I calculated the gap between filled and empty levels and maximum atomic spin moment of 11 point defects in crystals that contain boron with LDA, using SIESTA 5.4.2, and the values are collected below. All structures come from an earlier relaxation with r2SCAN.

```
crystal   crystal structure                                     defect  gap between filled and empty levels (eV)  max. spin moment of an atom (μB)
InBO3                  R-3c                                    4.17% N                                     0.872                             0.689
BPO4                    I-4           P interstitial, cell of 31 atoms                                     0.815                             0.654
BN                 wurtzite                B vacancy, cell of 47 atoms                                     0.309                             0.554
Mg3BN3             P6_3/mmc                 Ge-doped, cell of 42 atoms                                     0.000                             0.454
NaMgBO3                C2/c                 Pb-doped, cell of 36 atoms                                     0.259                             0.432
BAsO4                   I-4         B-on-As antisite, cell of 30 atoms                                     0.751                             0.415
AlGaB4N6                 Pm  B vacancy (site 3 of 4), cell of 23 atoms                                     0.000                             0.408
AlBN2                Pmc2_1           H interstitial, cell of 65 atoms                                     0.599                             0.351
GaBO3                  R-3c                 Ge-doped, cell of 40 atoms                                     0.039                             0.323
CuBC4N4               P-43m                 Al-doped, cell of 40 atoms                                     0.000                             0.238
AlBO3                  R-3c                 Zn-doped, cell of 40 atoms                                     0.000                             0.187
```

As a tendency, I see a larger gap between filled and empty levels in the crystals whose maximum atomic spin moment is larger. Compared with the H interstitial in AlBN2, Ge-doped Mg3BN3 has a larger maximum atomic spin moment (0.454 μB against 0.351 μB) and still a gap between filled and empty levels that is smaller (0.000 eV against 0.599 eV).